## Table of volume per atom and bulk modulus for crystals that contain selenium

The data set covers 11 crystals that contain selenium. For each crystal it gives volume per atom and bulk modulus, calculated with PET-OMat-S+D3(BJ) using UPET.

| crystal | volume per atom (Å³) | bulk modulus (GPa) |
|---|---|---|
| Bi6Sb2Te10SeS (P1) | 32.5 | 34.2 |
| Bi3Te2Se (P-3m1) | 32.2 | 41.9 |
| Ga3In3Te4Se2 (Cm) | 31.2 | 22.4 |
| Bi2Sb2Te3Se3 (Cm) | 30.0 | 32.4 |
| In4Sb4Te10SeS (P1) | 29.7 | 34.1 |
| Cd5TeSe2S2 (R3m) | 28.4 | 49.9 |
| Hg2SeS (P3m1) | 27.7 | 51.3 |
| ZrHf2Se2S4 (Cm) | 22.6 | 38.4 |
| Hf5Se2S8 (P-3m1) | 22.0 | 41.2 |
| SiSe2 (CdI2 type) | 21.4 | 52.1 |
| RuSe2 (Pnnm) | 18.2 | 143.5 |

A larger volume per atom tends to go with a lower bulk modulus. Bi3Te2Se and In4Sb4Te10SeS are one exception to this. The volume per atom of Bi3Te2Se is larger (32.2 Å³ against 29.7 Å³). Its bulk modulus is higher (41.9 GPa against 34.1 GPa). The volume per atom ranges from 18.2 Å³ for RuSe2 to 32.5 Å³ for Bi6Sb2Te10SeS.